## Surface energy and mean nearest-neighbour distance in a set of films that contain silver

Here we have 11 films that contain silver, and for each of them the surface energy and mean nearest-neighbour distance as calculated with PET-OMAD-S. The calculations were run in UPET.

| crystal | crystal structure | film | surface energy (J/m²) | mean nearest-neighbour distance (Å) |
|---|---|---|---|---|
| CuAgAs2S2(100) | Pmn2_1 | 3.9 Å | 0.330 | 2.25 |
| CuAgRu(100) | I4mm | 3.9 Å | 1.750 | 2.48 |
| AlAg3(100) | I4/mmm | 8.0 Å | 1.219 | 2.75 |
| Ag2Mo3(100) | C2/m | 6.8 Å | 2.745 | 2.50 |
| LiTa2AgTe6(010) | C2/m | 7.3 Å | 0.655 | 2.75 |
| Ag2PdSn(100) | Pmmn | 9.4 Å | 0.900 | 2.75 |
| AgAu6(001) | C2/m | 6.4 Å | 1.220 | 2.74 |
| NaAgBrCl(11-20) | R3m | 8.1 Å | 0.255 | 2.64 |
| AgAu4(001) | Immm | 7.4 Å | 1.192 | 2.78 |
| BaMgAgGe2(100) | I-4m2 | 6.8 Å | 0.865 | 2.74 |
| BaAgBi(11-20) | P6_3/mmc | 9.8 Å | 0.629 | 3.00 |

In this set, the mean nearest-neighbour distance does not follow the surface energy in any recognisable way. The highest surface energy in the table belongs to Ag2Mo3(100), at 2.745 J/m², and the lowest to NaAgBrCl(11-20), at 0.255 J/m².